The table lists the mean nearest-neighbour distances of 15 crystals that contain silicon, as calculated with r2SCAN+D3(BJ) in GPAW 26.7.0. The mean atomic mass is not a calculated result. It follows directly from the chemical formula.

```
crystal        structure  mean nearest-neighbour distance (Å)  mean atomic mass (u)
Be2Si       antifluorite                                2.277                    15
SiC                 Cmmm                                1.621                    20
MgSiN2             P-6m2                                1.850                    20
MgSiN2              P3m1                                1.777                    20
MgSiP2              P3m1                                2.266                    29
SiS2               I-42d                                2.136                    31
MgSiAs2             P3m1                                2.368                    51
Zn2Si       antifluorite                                2.510                    53
BaSi2             P6/mmm                                2.742                    64
SiBr3               C2/m                                2.209                    67
Ga4SiGeSe2           I-4                                2.430                    67
MgSiSb2             P3m1                                2.596                    74
Cd2Si       antifluorite                                2.759                    84
CrSiTe3              R-3                                2.518                    93
SiPbAs2              R3m                                2.443                    96
```

At the top of the range in mean nearest-neighbour distance stands Cd2Si with 2.759 Å. At the bottom stands SiC with 1.621 Å. In general, the mean atomic mass is higher where the mean nearest-neighbour distance is larger. Not all crystals follow this pattern. For BaSi2, the mean nearest-neighbour distance is 2.742 Å and thus larger than the 2.443 Å of SiPbAs2, while the mean atomic mass of BaSi2 (64 u) is lower than that of SiPbAs2 (96 u). For Zn2Si and CrSiTe3, the values of mean nearest-neighbour distance lie close together (2.510 Å, 2.518 Å), whereas those of mean atomic mass do not (53 u, 93 u).